### Results for oxygen vacancies: maximum gap near the Fermi level and maximum atomic spin moment

Below are the maximum gap near the Fermi level and maximum atomic spin moment of 16 oxygen vacancies. All values were calculated with r2SCAN using the unnamed code. Relaxation of the structures had been done with PBE in advance.

| crystal | crystal structure | defect | max. gap near the Fermi level (eV) | max. spin moment of an atom (μB) |
|---|---|---|---|---|
| MnAlO3 | P-1 | O vacancy (site 3 of 3), cell of 29 atoms | 0.8 | 3.7 |
| Ti3GeO8 | P2/m | O vacancy (site 4 of 4), cell of 47 atoms | 2.1 | 0.3 |
| SrMn2O4 | I4_1/a | O vacancy (site 2 of 2), cell of 27 atoms | 1.0 | 3.5 |
| BiVO4 | Pbcn | O vacancy (2-fold site), cell of 47 atoms | 1.9 | 0.7 |
| FeAgMo2O8 | P2 | O vacancy (site 1 of 4), cell of 23 atoms | 0.7 | 3.5 |
| FeAgC2O6 | R-3 | O vacancy, cell of 29 atoms | 1.1 | 3.6 |
| MnO | R-3m | O vacancy, +4.5% biaxial strain in the (0001) plane, cell of 31 atoms | 1.0 | 4.2 |
| BiFeO3 | R3c | O vacancy, cell of 29 atoms | 0.7 | 3.8 |
| KBa3Ru2O9 | P6_3/mmc | O vacancy (6-fold site), cell of 29 atoms | 0.2 | 1.3 |
| V2ZnO6 | C2 | O vacancy (site 3 of 3), cell of 35 atoms | 1.4 | 0.7 |
| Ba2SrTi3O9 | Pmm2 | O vacancy (site 1 of 6), cell of 29 atoms | 2.1 | 0.2 |
| BaTiO3 | P4mm | O vacancy (2-fold site), cell of 39 atoms | 2.2 | 0.2 |
| TiO2 | Pnnm | O vacancy, +1.5% biaxial strain in the (100) plane, cell of 47 atoms | 2.2 | 0.3 |
| ZrTi3O8 | C222 | O vacancy (site 2 of 3), cell of 35 atoms | 3.0 | 0.2 |
| MnZnO2 | P1 | O vacancy (site 3 of 4), cell of 31 atoms | 1.3 | 3.9 |
| Na2FeO4 | Cmcm | O vacancy (4-fold site), cell of 27 atoms | 0.8 | 1.5 |

The largest maximum gap near the Fermi level in the table belongs to the O vacancy in ZrTi3O8 (3.0 eV), the smallest to the O vacancy in KBa3Ru2O9 (0.2 eV). In most cases, the crystals whose maximum atomic spin moment is larger have a smaller maximum gap near the Fermi level. Not every pair follows this. For the O vacancy in MnZnO2, the maximum atomic spin moment is larger than for the O vacancy in KBa3Ru2O9 (3.9 μB against 1.3 μB), but the maximum gap near the Fermi level is larger (1.3 eV against 0.2 eV).